The table gives Young's modulus and volume per atom for 11 crystals of space group P-3m1, calculated with PET-MAD-S 1.6 in UPET.

```
crystal     Young's modulus (GPa)  volume per atom (Å³)
HfTa2C3                       369                11.507
Ta2NbC3                       336                11.178
ZrNbN2                        268                11.475
TiAlMoC                       265                13.583
TaMo2                         216                16.417
Mg3Se2S                       118                19.564
SrMg2P2                       104                23.223
WMo2S9                         87                25.353
Ge2SnTe2Se                     72                26.980
Rb2LiAu3                       25                32.138
Na5Li                           9                35.280
```

The Young's modulus is highest for HfTa2C3 and lowest for Na5Li. A larger volume per atom tends to go with a lower Young's modulus, with some exceptions.

An exception is HfTa2C3. Its volume per atom, 11.507 Å³, is larger than that of Ta2NbC3, 11.178 Å³, but its Young's modulus, 369 GPa, is higher than the 336 GPa of Ta2NbC3. The Young's modulus averages 323 GPa among the 3 crystals that contain carbon and 112 GPa among the rest.